## Computed minimum direct gaps for a set of crystals that contain gallium

Calculations with HISS+SOC in the unnamed code supply the minimum direct gaps of the 6 crystals that contain gallium gathered in the following table. Prior to the calculations, r2SCAN was used to relax the crystal structures. The mean atomic mass in the table is not a result of the calculations but follows from the formula.

| crystal | structure | mean atomic mass (u) | minimum direct gap (eV) |
|---|---|---|---|
| Ga3P2N | P3m1 | 48 | 0.3 |
| GaCuO2 | R-3m | 41 | 4.8 |
| Ga7Sb3As4 | R3m | 82 | 0.1 |
| Ga3In2P5 | I-4m2 | 59 | 2.3 |
| Ga3SbP2 | P3m1 | 65 | 0.6 |
| Ga3B2As5 | R3m | 61 | 0.9 |

Across the table, the minimum direct gap is largest for GaCuO2 (4.8 eV) and smallest for Ga7Sb3As4 (0.1 eV). A larger minimum direct gap is, for the most part, accompanied by a lower mean atomic mass. One exception is Ga3B2As5: its minimum direct gap is larger than that of Ga3P2N (0.9 eV against 0.3 eV), yet its mean atomic mass, 61 u, is higher than that of Ga3P2N, 48 u.